# Point defects in crystals that contain niobium and their computed distance to the site's neighbours and change in volume per atom

I calculated the distance to the site's neighbours and change in volume per atom of 10 point defects in crystals that contain niobium with r2SCAN, using the unnamed plane-wave code, and put the results in the table below.

```
crystal    crystal structure                      defect  mean distance to neighbours (Å)  change in volume (%)
NbPb2                 P6_222                    16.7% Mo                            3.126                  -0.7
Nb2Al3Cu            P6_3/mmc                    8.33% Pd                            2.513                   0.3
Mg3Nb6O11              P-3m1   P-doped, cell of 40 atoms                            2.422                   3.0
Hf3Nb2C5                R-3m                    16.7% Sc                            2.336                   0.1
TaNbN2                  Imm2   C-doped, cell of 32 atoms                            2.220                   0.3
HfNb3O6                  R-3  Lu-doped, cell of 40 atoms                            2.185                   0.6
Nb3VC2                  P3m1                       25% N                            2.164                  -1.0
Ti6NbN7                 R-3m                     14.3% C                            2.145                   1.0
Nb2Si3C5                Imm2                        4% B                            2.088                   0.5
NbO                    Pm-3m                     16.7% W                            2.067                  -1.3
```

Of all the entries, P-doped Mg3Nb6O11 comes out with the largest change in volume per atom (3.0 %), while the smallest change in volume per atom belongs to NbO with 16.7% W (-1.3 %). For these entries the change in volume per atom and the distance to the site's neighbours look unrelated, at least without a clear trend one way or the other.